The mean nearest-neighbour distance and band gap tabulated here were calculated for 13 crystals that contain oxygen. The calculations used PBE+D3(BJ) and were run in CP2K. The mean atomic mass is not a calculated result but follows directly from the chemical formula.

| crystal | structure | mean nearest-neighbour distance (Å) | band gap (eV) | mean atomic mass (u) |
|---|---|---|---|---|
| Al2O3 | Ia-3 | 1.8643 | 5.5 | 20 |
| BAsO4 | I-4 | 1.5213 | 4.2 | 25 |
| GeO2 | P4_12_12 | 1.7723 | 3.1 | 35 |
| Ca2CuCl2O2 | I4/mmm | 2.3321 | 0.0 | 35 |
| As2O3 | Fdd2 | 1.8272 | 3.2 | 40 |
| MgSnO2 | Imma | 2.0775 | 1.7 | 44 |
| AlGaIn2O4 | P-3m1 | 2.0551 | 0.0 | 49 |
| MgCd4O5 | R3m | 2.1461 | 0.0 | 55 |
| GePbO4 | I4_1md | 1.9440 | 0.0 | 57 |
| CeO2 | rutile | 2.2561 | 1.9 | 57 |
| SrCuBiO3 | Cmcm | 2.2191 | 1.5 | 68 |
| SnPbSO2 | I4mm | 2.3944 | 0.0 | 78 |
| In2O | Pn-3m | 2.2092 | 0.0 | 82 |

On balance, a larger band gap goes with a lower mean atomic mass in this set. CeO2 and Ca2CuCl2O2 illustrate an exception: the band gap of CeO2 (1.9 eV) is larger than that of Ca2CuCl2O2 (0.0 eV), but the mean atomic mass of CeO2 (57 u) is higher than that of Ca2CuCl2O2 (35 u).